Using GPAW with PBE, we obtained the outward shift of the neighbours, maximum shift of a host atom and defect formation energy of 9 point defects in crystals that contain carbon, listed below.

| crystal | crystal structure | defect | mean outward shift of neighbours (Å) | max. shift of a host atom (Å) | defect formation energy (eV) |
|---|---|---|---|---|---|
| TiSiC2 | P6_3mc | Si vacancy, cell of 31 atoms | 0.70 | 1.8 | 4.9 |
| Si5Ge2C | I-4 | Ge-on-C antisite, cell of 32 atoms | 0.36 | 0.4 | 0.6 |
| HfC | P6_3mc | Hf vacancy (site 1 of 2), cell of 31 atoms | 0.15 | 0.2 | 7.9 |
| KCaCO3F | P-6m2 | K vacancy, cell of 27 atoms | 0.13 | 0.3 | 4.3 |
| GePb3C2 | P3m1 | Pb vacancy (next to 3 C), cell of 23 atoms | 0.11 | 0.5 | 2.9 |
| TiTaNbC3 | P3m1 | Nb-on-Ti antisite, cell of 24 atoms | 0.02 | 0.0 | 0.6 |
| TaNb2C3 | I4/mmm | C-on-Nb antisite, cell of 30 atoms | 0.00 | 0.1 | 7.6 |
| Ti2SnC | P6_3/mmc | Ti-on-Sn antisite, cell of 32 atoms | 0.00 | 0.0 | 1.1 |
| Y2C2IBr | – | Br-on-I antisite, sheet, cell of 24 atoms | -0.01 | 0.0 | -0.7 |

The Si vacancy in TiSiC2 shows the largest outward shift of the neighbours in the table, at 0.70 Å, while the Br-on-I antisite in Y2C2IBr shows the smallest, at -0.01 Å. The outward shift of the neighbours and the maximum shift of a host atom broadly rise together: where the outward shift of the neighbours is larger, the maximum shift of a host atom is mostly larger. An exception appears for the Hf vacancy in HfC and the Pb vacancy in GePb3C2, where the Hf vacancy in HfC has the larger outward shift of the neighbours (0.15 Å against 0.11 Å) but a smaller maximum shift of a host atom (0.2 Å against 0.5 Å). We consider neutral defects only, and their energies assume atoms are exchanged with the pure elements.